Using VASP and PBEsol, we calculated the outward shift of the neighbours, gap between filled and empty levels and defect formation energy for 12 point defects in crystals that contain sulfur, and the table shows the results.

| crystal | crystal structure | defect | mean outward shift of neighbours (Å) | gap between filled and empty levels (eV) | defect formation energy (eV) |
|---|---|---|---|---|---|
| Cs4Au6S5 | P31m | Au-on-S antisite (3-fold site), cell of 30 atoms | -0.5 | 0.0 | 2.6 |
| Zn6TeSe4S | P3m1 | Se vacancy (site 3 of 4), cell of 35 atoms | -0.3 | 0.4 | 3.6 |
| ZnS | wurtzite | Zn vacancy, cell of 35 atoms | -0.1 | 0.0 | 4.1 |
| PbS | rock salt | S-on-Pb antisite, cell of 32 atoms | 0.0 | 0.0 | 1.8 |
| BaS3 | P-42_1m | Ba vacancy, cell of 31 atoms | 0.0 | 0.0 | 1.6 |
| Cd2SeS | P3m1 | Se-on-S antisite (site 1 of 2), cell of 32 atoms | 0.1 | 0.6 | 0.1 |
| Zn5Se2S3 | R3m | Se-on-S antisite (site 2 of 3), cell of 30 atoms | 0.1 | 1.4 | 0.3 |
| NaS | P6_3/mmc | Na vacancy (site 1 of 2), +1% biaxial strain in the (0001) plane, cell of 31 atoms | 0.1 | 0.0 | 2.5 |
| PdS2 | – | S-on-Pd antisite, sheet, cell of 24 atoms | 0.1 | 1.0 | 0.8 |
| CrCuS2 | R3m | S-on-Cu antisite, cell of 28 atoms | 0.2 | 0.0 | 1.6 |
| Zn4HgSe2S3 | R3m | Hg-on-Zn antisite (site 4 of 4), cell of 30 atoms | 0.2 | 0.1 | 1.3 |
| Zn3HgS4 | P3m1 | Hg-on-Zn antisite (site 1 of 6), cell of 48 atoms | 0.2 | 0.7 | 1.3 |

Here gap between filled and empty levels and defect formation energy pull in opposite directions. Where the gap between filled and empty levels is larger, the defect formation energy is usually lower. Not every crystal fits. The Se vacancy in Zn6TeSe4S has a gap between filled and empty levels of 0.4 eV and the Ba vacancy in BaS3 one of 0.0 eV, so the gap between filled and empty levels of the Se vacancy in Zn6TeSe4S is larger. Yet the defect formation energy of the Se vacancy in Zn6TeSe4S is higher: 3.6 eV against 1.6 eV. No crystal in the table exceeds the defect formation energy of the Zn vacancy in ZnS, at 4.1 eV, and none falls below that of the Se-on-S antisite in Cd2SeS, at 0.1 eV.